## Comparison of bulk modulus, density, elastic constant C44 and volume per atom across crystals of space group R3m that contain tellurium

The table lists the bulk modulus, density, elastic constant C44 and volume per atom of 6 crystals of space group R3m that contain tellurium, calculated with optB88-vdW in CP2K 2026.2.

```
crystal	bulk modulus (GPa)	density (g/cm³)	C44 (GPa)	volume per atom (Å³)
WTe2	36.8	9.0	12	27.070
ReTeS	45.9	8.9	16	21.600
BiSbTeSe2	34.2	6.5	24	31.327
SnBiSbTe4	31.2	6.4	25	35.422
GeSb2Te2S2	40.0	5.4	26	28.051
BiSbTe2Se	30.4	6.6	18	33.653
```

Ordered by density, the crystals fall in exactly the reverse sequence of their order by elastic constant C44. These calculations leave open whether every crystal listed can be made. Some are known only on paper.